# The formation energy and elastic constant C12 of crystals that contain iron

The table below lists the formation energy and elastic constant C12 of 9 crystals that contain iron, all calculated at the BEEF-vdW level with VASP.

| crystal | formation energy (eV/atom) | C12 (GPa) |
|---|---|---|
| FeSn (CsCl type) | 0.34 | 90 |
| Fe2CoPb (F-43m) | 0.38 | 108 |
| FeCo2Pb (Heusler) | 0.34 | 111 |
| InFeCo2 (Heusler) | 0.07 | 126 |
| Fe2CoSn (F-43m) | 0.02 | 130 |
| AlFe (CsCl type) | −0.33 | 136 |
| ZnFeCo2 (Heusler) | −0.04 | 148 |
| GaFeCo2 (Heusler) | −0.23 | 152 |
| Fe2CoGe (F-43m) | −0.15 | 159 |

The extremes of formation energy are found in Fe2CoPb (0.38 eV/atom) and AlFe (−0.33 eV/atom). On the whole, crystals with a higher elastic constant C12 have a lower formation energy, though the tendency is not without exceptions. Compare Fe2CoGe with AlFe: the elastic constant C12 is higher for Fe2CoGe (159 GPa, against 136 GPa), whereas the formation energy is higher (−0.15 eV/atom, against −0.33 eV/atom). In the series Fe2CoGe −0.15 eV/atom, Fe2CoSn 0.02 eV/atom, Fe2CoPb 0.38 eV/atom, only one element changes, moving down a group of the periodic table, and the formation energy rises at each step.